Calculated with PBE in ABINIT, the formation energy, minimum direct gap and effective electron mass of 12 crystals of three elements are collected in the table below. No calculation is behind the mean atomic mass. It is fixed by the formula.

| crystal | structure | formation energy (eV/atom) | mean atomic mass (u) | minimum direct gap (eV) | electron mass (mₑ) |
|---|---|---|---|---|---|
| Ga2CS | R3m | −0.07 | 46 | 1.152 | 0.326 |
| B2PN | P3m1 | −0.25 | 17 | 0.940 | 0.421 |
| AlGa5As6 | C222 | −0.37 | 69 | 0.342 | 0.023 |
| Na3Li3Sb2 | P3m1 | −0.48 | 42 | 0.903 | 0.119 |
| AlGa5N6 | Cm | −0.62 | 38 | 2.080 | 0.187 |
| Zn6Se5S | P3m1 | −0.72 | 68 | 1.231 | 0.107 |
| NaAgCl2 | P3m1 | −1.14 | 50 | 2.127 | 0.395 |
| Li2MgI4 | P-42m | −1.26 | 78 | 3.636 | 0.333 |
| Li4SeS | R-3m | −1.31 | 23 | 3.556 | 0.392 |
| BaLi2I4 | P-42m | −1.52 | 94 | 3.839 | 0.436 |
| YGaO3 | P6_3/mmc | −2.69 | 41 | 2.804 | 0.353 |
| MgZnF4 | P-42_1m | −2.90 | 28 | 5.013 | 0.513 |

Formation energy and minimum direct gap tend to move in opposite directions here, with some exceptions. One exception: Ga2CS has the higher formation energy (−0.07 eV/atom against −0.37 eV/atom for AlGa5As6), yet its minimum direct gap (1.152 eV) is larger than that of AlGa5As6 (0.342 eV). Formation energy ranges from −2.90 eV/atom for MgZnF4 up to −0.07 eV/atom for Ga2CS.